For 12 single layers, ionisation energy and electron affinity as calculated with HSE06 using VASP 6.6.1. The structures used had been relaxed with PBEsol.

| crystal | ionisation energy (eV) | electron affinity (eV) |
|---|---|---|
| ZrPtSn2S8 | 7.03 | 5.2 |
| Sn4S3O | 5.31 | 3.1 |
| NbI2O | 5.91 | 4.0 |
| BiSbTe3 | 5.35 | 4.2 |
| Pb2SO | 4.74 | 2.7 |
| ZrSnN2Cl2 | 7.81 | 5.3 |
| PbTiO3 | 5.50 | 1.4 |
| MnBi2Se4 | 5.88 | 4.3 |
| ZrHfTiSe6 | 5.81 | 5.0 |
| Bi3SbTe3Se3 | 5.58 | 4.7 |
| SbAsTe2Se | 4.99 | 4.0 |
| PtTe2 | 5.06 | 3.9 |

Where electron affinity is larger, ionisation energy is mostly higher as well. Against the trend, SbAsTe2Se has a larger electron affinity than PbTiO3, 4.0 eV against 1.4 eV, while its ionisation energy of 4.99 eV is lower than the 5.50 eV of PbTiO3. Of all entries, ZrSnN2Cl2 has the highest ionisation energy and Pb2SO the lowest ionisation energy, with 7.81 eV and 4.74 eV.